### Notes on mean nearest-neighbour distance and density of crystals of space group I4/mmm that contain sulfur

I ran r2SCAN calculations in VASP for 14 crystals of space group I4/mmm that contain sulfur and collected their mean nearest-neighbour distance and density in the table below. Unlike the other columns, the mean atomic mass follows directly from the formula.

\begin{tabular}{lrrr}
\hline
crystal & mean atomic mass (u) & mean nearest-neighbour distance (Å) & density (g/cm³) \\
\hline
Pb5Te4S & 158 & 3.1308 & 7.9 \\
Sn4PbTe4S & 122 & 3.0878 & 6.5 \\
La3Te2S & 117 & 2.9965 & 6.2 \\
Cu2Pt2Te3S & 117 & 2.6139 & 9.9 \\
Au2Pd10SeS & 112 & 2.5644 & 11.7 \\
Cd3PbSe2S2 & 96 & 2.7872 & 6.8 \\
Sb2TeS2 & 87 & 2.8553 & 5.6 \\
Ge3Te2S & 84 & 2.7817 & 5.7 \\
Ge5Te2S3 & 71 & 2.6705 & 5.2 \\
HgGe4S5 & 65 & 2.5100 & 5.2 \\
Sr3Ga2S6 & 54 & 2.5172 & 3.7 \\
CaCu2S2 & 46 & 2.5181 & 4.6 \\
Sc2GeS4 & 42 & 2.5701 & 3.4 \\
Sc2SO2 & 31 & 2.2623 & 3.6 \\
\hline
\end{tabular}

Of all entries, Au2Pd10SeS comes out with the highest density (11.7 g/cm³). The lowest density is that of Sc2GeS4, at 3.4 g/cm³. Sorting by mean atomic mass roughly sorts by density too, since higher mean atomic masses tend to come with higher densities.

Sn4PbTe4S and Au2Pd10SeS go against this. Sn4PbTe4S has the higher mean atomic mass of the two, 122 u compared with 112 u, but its density, 6.5 g/cm³, is lower than the 11.7 g/cm³ of Au2Pd10SeS. I checked why Sn4PbTe4S falls behind Au2Pd10SeS in density when its atoms are heavier. The volume per atom is 31.3 Å³ for Sn4PbTe4S and 16.0 Å³ for Au2Pd10SeS, and density is mass over volume per atom, so the extra room settles it. These calculations do not tell me whether all of these crystals can be made. Some of them exist only on paper.